**Comparing crystals that contain vanadium by volume per atom and maximum atomic spin moment**

What follows is a set of 17 crystals that contain vanadium, with the volume per atom and maximum atomic spin moment of each worked out by calculation with PBEsol in VASP.

\begin{tabular}{lrr}
\hline
crystal & volume per atom (Å³) & max. spin moment of an atom (μB) \\
\hline
Hf2TaVO8 (Cmm2) & 11.6 & 1.75 \\
VMnSbAs (P3m1) & 17.0 & 2.74 \\
Hf3VO8 (C222) & 13.0 & 0.97 \\
Hf2Ti2VN5 (I4mm) & 10.1 & 0.26 \\
VRh2Sn (Heusler) & 15.1 & 1.57 \\
ErVC2 (R-3m) & 11.2 & 2.71 \\
V2MoSe6 (P4\_2/mnm) & 20.1 & 0.31 \\
VNi2Pd3SiGe2 (Pm) & 13.5 & 1.00 \\
V3Ge (P6\_3/mmc) & 13.2 & 0.03 \\
Cs2VPbBr6 (Fm-3m) & 33.9 & 2.56 \\
VCrO4 (Cmmm) & 9.5 & 2.25 \\
TiVO4 (P2\_1/m) & 15.9 & 0.90 \\
LiVCuO4 (Imma) & 10.1 & 0.57 \\
BaSrZrVO6 (F-43m) & 12.9 & 0.88 \\
VMnCr4O8 (F-43m) & 10.4 & 4.20 \\
BaV2Ni2O8 (R-3) & 12.2 & 1.34 \\
Nb3VO8 (C222) & 11.3 & 0.75 \\
\hline
\end{tabular}

There is no obvious pattern linking the maximum atomic spin moment to the volume per atom in this set. The volume per atom spans the range from 9.5 Å³ for VCrO4 to 33.9 Å³ for Cs2VPbBr6.